# Crystals of space group Pm-3m that contain fluorine: lattice parameter a, longitudinal speed of sound and Debye temperature

This table gives calculated lattice parameter a, longitudinal speed of sound and Debye temperature for 7 crystals of space group Pm-3m that contain fluorine. All values come from PBEsol calculations that we run in Quantum ESPRESSO.

```
crystal,a (Å),longitudinal speed of sound (km/s),elastic Debye temperature (K)
Na4ClF3,4.99,5.260,406.2
K3LiF4,5.13,5.130,372.0
K4HF3,5.34,4.669,330.6
Na4Cl3F,5.45,4.765,333.6
HgPb3F8,5.80,3.664,214.9
Cs3RbF4,5.88,3.000,178.0
Ba3PbF8,6.10,4.168,263.2
```

Of all the crystals here, Na4ClF3 shows the highest Debye temperature, at 406.2 K, while Cs3RbF4 shows the lowest Debye temperature, at 178.0 K. Every crystal holds the same place in the ranking by Debye temperature as in the ranking by longitudinal speed of sound.